### Band gap and effective electron mass of crystals that contain oxygen

Calculations with r2SCAN+D3(BJ) in the unnamed code gave the band gap and effective electron mass of 9 crystals that contain oxygen, which are collected in the table. Before these calculations, the structures were relaxed with r2SCAN, which is not the method used here. Unlike the other columns, the mean atomic mass was not calculated but derived from the formula.

| crystal | mean atomic mass (u) | band gap (eV) | electron mass (mₑ) |
|---|---|---|---|
| Cs2AsPH4O8 (Pm) | 31.48 | 5.11 | 0.559 |
| La3LuO6 (Cm) | 68.77 | 4.29 | 1.634 |
| Si3SnO8 (C2) | 27.58 | 4.27 | 0.721 |
| SiGe3N4O2 (P1) | 33.40 | 3.91 | 0.372 |
| Mg3Al2SnO8 (Cm) | 26.68 | 3.66 | 0.370 |
| ScInO3 (Cm) | 41.55 | 3.07 | 0.349 |
| ZrHfTi2O8 (C2/m) | 41.12 | 2.54 | 1.275 |
| Zn3Al2SnO8 (Cm) | 35.49 | 2.35 | 0.302 |
| Al2Cd3SnO8 (Cm) | 45.56 | 1.40 | 0.269 |

As a tendency, the crystals whose band gap is larger also show a larger effective electron mass. Compared with ZrHfTi2O8, SiGe3N4O2 has a larger band gap, 3.91 eV against 2.54 eV. Its effective electron mass, however, is smaller: 0.372 mₑ against 1.275 mₑ. The mean band gap is 2.47 eV among the 3 crystals that contain aluminium and 3.87 eV among the remainder. A nearly equal band gap (4.29 eV for La3LuO6, 4.27 eV for Si3SnO8) does not bring an equal effective electron mass here: the values are 1.634 mₑ and 0.721 mₑ. Of all entries, Cs2AsPH4O8 has the largest band gap (5.11 eV) and Al2Cd3SnO8 the smallest (1.40 eV).